Minimum direct gap, maximum zone-centre phonon frequency without LO shift and minimum optical phonon frequency for a set of crystals of space group P31m that contain phosphorus

This table holds calculated minimum direct gap, maximum zone-centre phonon frequency without LO shift and minimum optical phonon frequency for 6 crystals of space group P31m that contain phosphorus. The method is PBE, the program VASP 6.6.1. Unlike the other columns, the mean atomic mass comes from the formula alone.

<table>
<tr><th>crystal</th><th>minimum direct gap (eV)</th><th>max. phonon at Γ, no LO shift (cm⁻¹)</th><th>mean atomic mass (u)</th><th>min. optical phonon at Γ (cm⁻¹)</th></tr>
<tr><td>GaIn5P6</td><td>0.59</td><td>331.0</td><td>69</td><td>56</td></tr>
<tr><td>AlGa2In3P6</td><td>0.85</td><td>397.8</td><td>58</td><td>65</td></tr>
<tr><td>GaB5P6</td><td>1.15</td><td>780.5</td><td>26</td><td>159</td></tr>
<tr><td>Al3Ga2InP6</td><td>1.57</td><td>410.8</td><td>43</td><td>84</td></tr>
<tr><td>Al5InP6</td><td>2.09</td><td>434.9</td><td>36</td><td>86</td></tr>
<tr><td>Al5GaP6</td><td>2.12</td><td>426.0</td><td>33</td><td>98</td></tr>
</table>

The minimum direct gap mostly falls as the mean atomic mass rises: a higher mean atomic mass tends to mean a smaller minimum direct gap. Against this tendency, Al5InP6 has a higher mean atomic mass than GaB5P6 (36 u against 26 u) and yet a larger minimum direct gap (2.09 eV against 1.15 eV). The minimum direct gap ranges from 0.59 eV for GaIn5P6 to 2.12 eV for Al5GaP6.